## Surface energy, work function, density of states near the Fermi level and mean nearest-neighbour distance of films with (0001) faces

This table gives calculated surface energy, work function, density of states near the Fermi level and mean nearest-neighbour distance of 10 films with (0001) faces. The calculations were done with PBEsol in SIESTA.

| crystal | crystal structure | film | surface energy (J/m²) | work function (eV) | DOS within 0.2 eV of the Fermi level (states/eV per atom) | mean nearest-neighbour distance (Å) |
|---|---|---|---|---|---|---|
| HfCu2P2(0001) | P-3m1 | 12.1 Å | 1.0 | 4.43 | 0.160 | 2.320 |
| AlCoW(0001) | P3_112 | 6.4 Å | 2.2 | 4.52 | 0.611 | 2.457 |
| Li2AgP(0001) | P6_3/mmc | 11.5 Å | 0.6 | 1.89 | 0.079 | 2.510 |
| Ru(0001) | hcp | 10.6 Å | 3.2 | 4.88 | 1.141 | 2.590 |
| LiAg2(0001) | P-3m1 | 6.9 Å | 1.0 | 4.20 | 0.306 | 2.691 |
| Ti3Ag(0001) | P6_3/mmc | 9.6 Å | 2.0 | 3.86 | 1.658 | 2.805 |
| Au(0001) | P6_3/mmc | 11.9 Å | 1.3 | 5.25 | 0.307 | 2.892 |
| Sb(0001) | R-3m | 14.7 Å | 0.3 | 4.17 | 0.117 | 2.944 |
| Cd(0001) | hcp | 13.2 Å | 0.5 | 3.87 | 0.217 | 3.018 |
| Zr(0001) | hcp | 12.9 Å | 1.9 | 3.70 | 1.260 | 3.056 |

Ru(0001) and Sb(0001) mark the two ends of the range in surface energy, with 3.2 J/m² and 0.3 J/m². A higher surface energy tends to come with a higher density of states near the Fermi level.

The trend does not always hold. AlCoW(0001) has a higher surface energy than Zr(0001) (2.2 J/m² against 1.9 J/m²), yet its density of states near the Fermi level is lower: 0.611 states/eV per atom compared with 1.260 states/eV per atom. A further case is Ru(0001) against Ti3Ag(0001). Although Ru(0001) has the higher surface energy (3.2 J/m² versus 2.0 J/m²), its density of states near the Fermi level is lower, at 1.141 states/eV per atom compared with 1.658 states/eV per atom for Ti3Ag(0001).